Table of degree of spin polarisation near the Fermi level, density and lattice parameter a: crystals of the Cu3Au type

The table lists degree of spin polarisation near the Fermi level, density and lattice parameter a for 12 crystals of the Cu3Au type. All values were calculated with PBE in GPAW.

| crystal | degree of spin polarisation (%) | density (g/cm³) | a (Å) |
|---|---|---|---|
| CrAl3 | 3.24 | 3.717 | 3.902 |
| Fe3Co | 66.19 | 7.988 | 3.611 |
| Co3Cu | 73.28 | 8.860 | 3.558 |
| Co3Rh | 53.63 | 9.680 | 3.634 |
| Mn3Si | 62.84 | 6.912 | 3.592 |
| GaNi3 | 48.41 | 8.844 | 3.587 |
| MnPd3 | 13.21 | 10.299 | 3.922 |
| ZnNi3 | 44.17 | 8.756 | 3.578 |
| Mn3Ge | 52.61 | 8.090 | 3.653 |
| AlFe3 | 36.94 | 6.587 | 3.660 |
| CrRh3 | 35.60 | 10.938 | 3.797 |
| AlCo3 | 84.41 | 7.355 | 3.583 |

The table shows a tendency: a higher degree of spin polarisation near the Fermi level goes mostly with a smaller lattice parameter a. Against the trend, Fe3Co has a higher degree of spin polarisation near the Fermi level than ZnNi3, 66.19 % against 44.17 %, and a lattice parameter a that is larger, 3.611 Å against 3.578 Å.

Also against the tendency: Co3Rh has a higher degree of spin polarisation near the Fermi level than GaNi3 (53.63 % and 48.41 %), while its lattice parameter a is larger (3.634 Å and 3.587 Å). Mean degree of spin polarisation near the Fermi level: 69.38 % for the 4 crystals that contain cobalt, 37.13 % for the others.